**Computed maximum atomic spin moments for crystals that contain iridium**

Below are calculated maximum atomic spin moments for 10 crystals that contain iridium. The values come from r2SCAN calculations run in GPAW 26.7.0. All calculations start from structures previously relaxed with PBEsol. The mean atomic mass follows directly from the composition and is not a calculated quantity.

| crystal | structure | max. spin moment of an atom (μB) | mean atomic mass (u) |
|---|---|---|---|
| Co2Ir | CdI2 type | 2.03 | 103.4 |
| Co3Ir | Cu3Au type | 1.98 | 92.3 |
| CoIr | P4/mmm | 1.53 | 125.6 |
| FeIr2Sn | Heusler | 3.24 | 139.7 |
| MnIr3 | Cu3Au type | 3.03 | 157.9 |
| MnFeIr6 | P4/mmm | 3.14 | 158.0 |
| CuIrF8 | Imm2 | 1.37 | 40.8 |
| AlCoCuIr | F-43m | 1.45 | 85.4 |
| Mn3FeIr12 | Im-3m | 3.12 | 158.0 |
| MnIrSb | half-Heusler | 3.61 | 123.0 |

MnIrSb marks the upper end of the maximum atomic spin moment range with 3.61 μB, and CuIrF8 the lower end with 1.37 μB. Where the mean atomic mass is higher, the maximum atomic spin moment is usually larger too. The trend does not hold for MnIr3 compared with MnIrSb. With a mean atomic mass of 157.9 u against 123.0 u, MnIr3 still has the smaller maximum atomic spin moment, 3.03 μB against 3.61 μB. Splitting the table into the 4 crystals that contain manganese and the rest gives mean maximum atomic spin moments of 3.23 μB and 1.93 μB.